Crystals that contain magnesium and their mean nearest-neighbour distance, density and formation energy

Calculations with LDA, carried out in SIESTA, yielded the mean nearest-neighbour distance, density and formation energy of the 15 crystals that contain magnesium shown in the table. The column of mean atomic mass is taken from the formulae and does not depend on the calculations. Slightly too high densities are usually obtained with LDA, since the volumes it gives are slightly smaller than measured ones.

```
crystal,mean nearest-neighbour distance (Å),density (g/cm³),formation energy (eV/atom),mean atomic mass (u)
Mg3PH3 (Pm-3m),2.381,1.643,-0.2257,15.3
CaMg2PN (P4/mmm),2.298,2.771,-1.1000,26.7
Mg4AsCl5 (P-62m),2.483,2.432,-1.7168,34.9
MgSnO3 (P4mm),2.010,4.726,-2.0325,38.2
MgCu2SiS4 (I-42m),2.214,3.539,-0.8347,38.5
SrMgS2 (P4/mmm),2.809,3.284,-1.8974,44.0
Mg3As2 (Pn-3m),2.657,3.204,-0.4430,44.6
CaMg2SbN (P4/mmm),2.392,4.169,-1.0619,44.9
Ca2MgSbN (P4/mmm),2.457,4.059,-1.2874,48.0
Mg2AsBr (P3m1),2.590,3.321,-0.8919,50.9
Mg4AsBr4Cl (P-6),2.561,3.324,-1.5599,52.7
Mg2In2HgSi (Pm),2.767,6.687,-0.0823,84.5
MgGeSb2 (R3m),2.664,4.500,0.0638,85.1
MgPbSeS (P3m1),2.570,4.755,-0.8207,85.6
MgCdHg3Te5 (Imm2),2.782,6.859,-0.2788,137.6
```

The density ranges from 1.643 g/cm³ for Mg3PH3 to 6.859 g/cm³ for MgCdHg3Te5. As a rule, crystals whose mean atomic mass is higher also have a higher density. One departure is seen for Mg2AsBr, whose mean atomic mass of 50.9 u is higher than the 38.2 u of MgSnO3, while its density of 3.321 g/cm³ is lower than the 4.726 g/cm³ of MgSnO3. Because density is determined by mean atomic mass and volume per atom, the heavier atoms of Mg2AsBr are outweighed by its larger volume per atom: 25.427 Å³, compared with 13.423 Å³ for MgSnO3. Mg2AsBr is therefore less dense than MgSnO3.